The table lists 11 nickel-doped crystals with their change in volume per atom and maximum atomic spin moment. All values were calculated with r2SCAN+rVV10 in the unnamed code.

| crystal | crystal structure | defect | change in volume (%) | max. spin moment of an atom (μB) |
|---|---|---|---|---|
| CaF2 | fluorite | Ni-doped, cell of 24 atoms | -3.159 | 1.8 |
| PbTe | rock salt | Ni-doped, cell of 32 atoms | -1.386 | 1.4 |
| Cu2ZnSnSe4 | I-4 | Ni-doped, cell of 40 atoms | -2.206 | 1.2 |
| CoPtO2 | R-3m | Ni-doped, cell of 28 atoms | 0.661 | 1.5 |
| Ba2CuO2F | R-3m | Ni-doped, cell of 42 atoms | -0.317 | 0.8 |
| Cu2ZnSnS4 | I-4 | Ni-doped, cell of 40 atoms | -2.154 | 1.3 |
| TiN | rock salt | Ni-doped, cell of 32 atoms | -0.227 | 1.5 |
| CuRh2Si | Heusler | Ni-doped, cell of 32 atoms | -0.043 | 0.9 |
| ZnTe | wurtzite | Ni-doped, cell of 36 atoms | -0.758 | 1.2 |
| GaSe | P6_3/mmc | Ni-doped, cell of 32 atoms | -1.239 | 0.8 |
| LiAuF6 | R-3 | Ni-doped, cell of 32 atoms | -2.632 | 0.4 |

Ni-doped CoPtO2 has the largest change in volume per atom in the table, at 0.661 %. Ni-doped CaF2 has the smallest change in volume per atom, at -3.159 %. These crystals show no clear relation between change in volume per atom and maximum atomic spin moment.